I computed the ionisation energy and minimum direct gap of 10 films with (001) faces at the PBE level with CP2K, and the table below summarizes the values.

| crystal | crystal structure | film | ionisation energy (eV) | minimum direct gap (eV) |
|---|---|---|---|---|
| CoSbS(001) | P2_13 | 8.8 Å | 4.73 | 0.3 |
| ScAlInN3(001) | – | 13 Å, In at the surface | 3.33 | 0.5 |
| ZnSnO3(001) | C2/m | 18.0 Å | 7.55 | 1.2 |
| CeO2(001) | I4_1/amd | 5.9 Å | 4.88 | 1.5 |
| Hg(001) | bcc | 9.4 Å | 5.06 | 1.6 |
| NaTaO3(001) | Pnma | 11.1 Å | 6.22 | 3.0 |
| CaMoO4(001) | I4_1/a | 5.8 Å | 7.49 | 3.5 |
| Li2HIO(001) | Pnma | 9.9 Å | 5.74 | 3.8 |
| HfO2(001) | rutile | 6.4 Å | 6.43 | 4.3 |
| MgF2(001) | rutile | 10.8 Å | 7.83 | 6.1 |

- There is a general tendency for the minimum direct gap to be larger when the ionisation energy is higher.
- For ZnSnO3(001) and Li2HIO(001), the trend is reversed: ZnSnO3(001) has the higher ionisation energy of the two (7.55 eV and 5.74 eV), but the minimum direct gap of ZnSnO3(001) (1.2 eV) is smaller than that of Li2HIO(001) (3.8 eV).
- I obtain the largest minimum direct gap for MgF2(001), with 6.1 eV, and the smallest for CoSbS(001), with 0.3 eV.